Here are 8 crystals of space group Im-3m with their shear modulus, volume per atom and longitudinal speed of sound. The values were calculated with PBEsol, using the unnamed plane-wave code. Only the mean atomic mass is not a calculated value here. It is taken from the formula of each crystal.

```
crystal	shear modulus (GPa)	volume per atom (Å³)	longitudinal speed of sound (km/s)	mean atomic mass (u)
Cs4Br3Cl	9.74	37.1	2.550	100.85
Rb4Br3Cl	10.14	32.8	2.823	77.13
K4Br3Cl	10.02	29.4	3.268	53.94
Nb3W5	112.96	16.3	5.233	149.74
V3W5	107.97	14.6	5.269	134.00
HfV3Co4	65.07	12.6	5.585	70.88
Al3Ni4Ge	66.20	11.8	6.211	48.54
Ba4Zr3HfO12	99.87	14.6	6.612	59.67
```

- Of the crystals in the table, Ba4Zr3HfO12 has the highest longitudinal speed of sound (6.612 km/s) and Cs4Br3Cl the lowest longitudinal speed of sound (2.550 km/s).
- The volume per atom and the longitudinal speed of sound mostly move in opposite directions here, with a larger volume per atom usually meaning a lower longitudinal speed of sound.
- An example that does not fit is Ba4Zr3HfO12, whose volume per atom of 14.6 Å³ is larger than the 12.6 Å³ of HfV3Co4, while its longitudinal speed of sound, at 6.612 km/s, is higher than the 5.585 km/s of HfV3Co4.
- Look at K4Br3Cl 3.268 km/s, Rb4Br3Cl 2.823 km/s, Cs4Br3Cl 2.550 km/s, where just one element goes down the periodic table within its group. The longitudinal speed of sound decreases throughout.